# A comparison of surface energy and mean nearest-neighbour distance among films with (010) faces that contain silicon

Here we give the surface energy and mean nearest-neighbour distance for 7 films with (010) faces that contain silicon. These are calculated values, obtained with PET-OMAD-S in UPET.

\begin{tabular}{lrrrr}
\hline
crystal & crystal structure & film & surface energy (J/m²) & mean nearest-neighbour distance (Å) \\
\hline
HfSiO4(010) & Cmmm & 6.5 Å & 1.073 & 1.823 \\
ZrTiSi2(010) & Pmc2\_1 & 5.1 Å & 2.304 & 2.507 \\
RhSi(010) & P2\_1/c & 4.6 Å & 1.837 & 2.354 \\
WMoSi4(010) & Cmmm & 11.7 Å & 2.447 & 2.551 \\
TiTaSi4(010) & P2\_1/m & 5.3 Å & 1.839 & 2.473 \\
SiGeO4(010) & P2\_1/c & 6.5 Å & 1.129 & 1.763 \\
NiSi(010) & Pmmn & 11.4 Å & 1.860 & 2.314 \\
\hline
\end{tabular}

On the whole, the higher the surface energy, the larger the mean nearest-neighbour distance. The rule does not hold for every pair. Although SiGeO4(010) has the higher surface energy (1.129 J/m², compared with 1.073 J/m² for HfSiO4(010)), its mean nearest-neighbour distance of 1.763 Å is smaller than the 1.823 Å of HfSiO4(010). WMoSi4(010) has the highest surface energy in the set, at 2.447 J/m², while the lowest surface energy belongs to HfSiO4(010), at 1.073 J/m².